Using the unnamed code at the PBEsol level, we calculated the maximum zone-centre phonon frequency without LO shift, Debye temperature and bulk modulus of 11 crystals of three elements. The results are tabulated below. The calculations do not produce the mean atomic mass, which is determined by the formula of each crystal.

```
crystal            max. phonon at Γ, no LO shift (cm⁻¹)  elastic Debye temperature (K)  bulk modulus (GPa)  mean atomic mass (u)
B6AsN5 (Cm)                                     1099.97                         1363.5                 296                  17.5
RbV2O5 (Pmmn)                                   1019.93                          358.7                  43                  33.4
NbGaO4 (P2/c)                                    806.46                          553.6                 205                  37.8
HfCuN2 (I4_1/amd)                                641.32                          432.4                 192                  67.5
VWN2 (P-6m2)                                     637.28                          718.4                 376                  65.7
Ti2Ni3S2 (R-3m)                                  392.24                          445.2                 149                  48.0
TiAgPt2 (P-6m2)                                  303.01                          258.8                 184                 136.5
Al2CoAg (Heusler)                                291.12                          368.3                 148                  55.2
Ni2CuSn3 (R-3c)                                  259.31                          306.7                 118                  89.5
GaIn6Sb7 (R3m)                                   203.48                          199.7                  44                 115.1
PtSnTe4 (Imma)                                   176.88                          140.9                  24                 137.4
```

The Debye temperature ranges from 140.9 K for PtSnTe4 to 1363.5 K for B6AsN5. Crystals with a higher bulk modulus generally have a higher Debye temperature as well, although the trend is not without exceptions. The tendency does not hold for TiAgPt2 and RbV2O5. The bulk modulus is 184 GPa for TiAgPt2 and 43 GPa for RbV2O5, while the Debye temperature is 258.8 K and 358.7 K respectively, so the Debye temperature of TiAgPt2 is lower. Averaged over the 3 crystals that contain nitrogen, the Debye temperature is 838.1 K. The remaining crystals average 329.0 K.